### Calculated mean nearest-neighbour distance, effective electron mass and minimum direct gap of crystals of three elements

The table lists the mean nearest-neighbour distance, effective electron mass and minimum direct gap of 15 crystals of three elements, calculated with PBEsol in VASP 6.6.1. The mean atomic mass comes from the formula, not from the calculations.

```
crystal   structure  mean nearest-neighbour distance (Å)  electron mass (mₑ)  mean atomic mass (u)  minimum direct gap (eV)
Sr4As2O      I4/mmm                               2.7182                0.24                 73.76                      1.1
MgHf2O5        Cmcm                               2.0084                0.48                 57.66                      4.8
Cd5HgS6        P3m1                               2.5280                0.09                 79.58                      0.6
Na2Li3F5     I4/mmm                               2.0005                0.78                 16.18                      7.0
Zn8TeSe7        R3m                               2.4490                0.08                 75.21                      0.4
NaFeO2     P4_12_12                               1.9741                3.27                 27.71                      1.4
Cs2SiF6       Fm-3m                               2.0342                0.50                 45.32                      7.2
Ba3WO6          R-3                               2.1444                1.01                 69.18                      3.1
InAlSb2       F-43m                               2.7153                0.04                 96.33                      0.5
NaLi4F5      I4/mmm                               1.9699                0.83                 14.57                      7.8
Al2CdS4      spinel                               2.4328                0.34                 42.09                      2.5
Zn8Te7Se       Pmm2                               2.5809                0.09                 93.45                      1.0
Al3B4N7         R3m                               1.6181                0.42                 15.87                      3.8
Cd3SiO5      P4/nmm                               1.9015                0.24                 49.48                      1.0
ZrSn3O8          P2                               2.0411                0.30                 47.95                      2.4
```

A higher mean atomic mass mostly goes with a larger mean nearest-neighbour distance. An exception is MgHf2O5: its mean atomic mass is higher than that of Al2CdS4 (57.66 u against 42.09 u), yet its mean nearest-neighbour distance is smaller (2.0084 Å against 2.4328 Å).